We calculated the distance to the site's neighbours and change in volume per atom of 15 point defects in crystals that contain lithium. The method was PET-OMat-S, and the program was UPET 0.3.1. The results are in the table.

| crystal | crystal structure | defect | mean distance to neighbours (Å) | change in volume (%) |
|---|---|---|---|---|
| LiTaO3 | R3c | 16.7% N | 2.186 | 2.27 |
| LiPF6 | R-3 | Ge-doped, +3% biaxial strain in the (0001) plane, cell of 32 atoms | 1.817 | 2.19 |
| NaLiC2 | Imm2 | Mg-doped, cell of 32 atoms | 2.214 | 1.84 |
| Li2GaAu | F-43m | Cd-doped, cell of 32 atoms | 2.815 | 1.72 |
| KLiSnN2 | P-4m2 | 25% In | 2.192 | 1.47 |
| Li2Sn5 | P4/mbm | 5% Bi | 3.136 | 1.26 |
| LiMnAs | P4/nmm | Zn-doped, cell of 24 atoms | 2.755 | 1.07 |
| LiPd2Sn | Heusler | Zn-doped, cell of 32 atoms | 2.712 | 0.56 |
| Li2PdO2 | Immm | 6.25% N | 2.043 | 0.47 |
| LiLa2FeO6 | R-3 | Ca-doped, cell of 40 atoms | 2.651 | -0.59 |
| CaLiSn | P-6m2 | Ni-doped, cell of 36 atoms | 2.711 | -1.43 |
| NaLiMn2O4 | Pmm2 | 12.5% Ni | 1.983 | -1.88 |
| LiAgO | P-42m | Zn-doped, cell of 24 atoms | 1.828 | -2.10 |
| LiFeAs | P4/nmm | Ni-doped, cell of 24 atoms | 2.652 | -2.89 |
| Li4SeS | R-3m | N-doped, cell of 24 atoms | 2.247 | -4.55 |

The largest distance to the site's neighbours belonged to Li2Sn5 with 5% Bi. It came to 3.136 Å. The smallest belonged to Ge-doped LiPF6, at 1.817 Å. We looked for a link between change in volume per atom and distance to the site's neighbours. The table showed none that was clear. Among the crystals that contain tin, 4 in all, the distance to the site's neighbours averaged 2.688 Å. The remaining crystals averaged 2.290 Å.